Listed are 12 crystals of space group P4/mmm together with their mean nearest-neighbour distances. The numbers come from calculations with LDA, run in CP2K. Unlike the other columns, the mean atomic mass comes from the formula alone and needs no calculation.

```
crystal	mean nearest-neighbour distance (Å)	mean atomic mass (u)
V2CN	2.03	32.0
CoNi3Si8	2.28	38.3
CoNi3Ge8	2.41	68.0
Al2CoCu	2.45	44.1
K2CdCl2F2	2.49	42.8
MnZn3	2.59	62.8
CoNi3Sn8	2.63	98.7
MgPbSeS	2.82	85.6
Sb	3.03	121.8
MgIn	3.13	69.6
Te	3.14	127.6
CaPb	3.33	123.6
```

Crystals with a higher mean atomic mass tend to have a larger mean nearest-neighbour distance as well, though the trend has exceptions. Compare CoNi3Ge8 with K2CdCl2F2. The mean atomic mass is 68.0 u for CoNi3Ge8 and 42.8 u for K2CdCl2F2, so CoNi3Ge8 has the higher mean atomic mass. Even so, its mean nearest-neighbour distance is smaller: 2.41 Å against 2.49 Å.